## Table of net spin moment per atom and formation energy for crystals of space group Cm

Listed here are 15 crystals of space group Cm with their net spin moment per atom and formation energy. The values were calculated with PBEsol, using VASP. Unlike the other columns, the mean atomic mass comes from the formula rather than from the calculations.

<table>
<tr><th>crystal</th><th>net moment per atom (μB)</th><th>mean atomic mass (u)</th><th>formation energy (eV/atom)</th></tr>
<tr><td>TiV2RuO8</td><td>0.02</td><td>31.57</td><td>-2.28</td></tr>
<tr><td>Ti2TaVO8</td><td>0.17</td><td>37.97</td><td>-2.91</td></tr>
<tr><td>Co2WSnO7</td><td>0.55</td><td>48.40</td><td>-1.37</td></tr>
<tr><td>FeCoNiPt</td><td>1.32</td><td>92.14</td><td>-0.06</td></tr>
<tr><td>Cs4Fe2S5</td><td>0.70</td><td>73.06</td><td>-0.71</td></tr>
<tr><td>HfVO4</td><td>0.17</td><td>48.90</td><td>-2.95</td></tr>
<tr><td>Ti3VO8</td><td>0.08</td><td>26.88</td><td>-2.96</td></tr>
<tr><td>CdFeSeS</td><td>0.00</td><td>69.82</td><td>-0.27</td></tr>
<tr><td>BaMoAsPO8</td><td>0.17</td><td>38.93</td><td>-2.13</td></tr>
<tr><td>Fe3Cu3Se4</td><td>0.61</td><td>67.41</td><td>-0.01</td></tr>
<tr><td>MnCoB</td><td>0.68</td><td>41.56</td><td>-0.37</td></tr>
<tr><td>CdCoSe2</td><td>0.00</td><td>82.32</td><td>-0.16</td></tr>
<tr><td>MgCd2Cu2HgO6</td><td>0.15</td><td>56.07</td><td>-0.93</td></tr>
<tr><td>MnCdSeS</td><td>0.00</td><td>69.59</td><td>-0.47</td></tr>
<tr><td>TiTaV2O8</td><td>0.25</td><td>38.22</td><td>-2.72</td></tr>
</table>

The formation energy is highest for Fe3Cu3Se4 and lowest for Ti3VO8, the two values being -0.01 eV/atom and -2.96 eV/atom. A higher mean atomic mass generally goes with a higher formation energy in this table, with some exceptions. One exception is Cs4Fe2S5: its mean atomic mass of 73.06 u is higher than the 67.41 u of Fe3Cu3Se4, but its formation energy, -0.71 eV/atom, is lower than that of Fe3Cu3Se4, -0.01 eV/atom.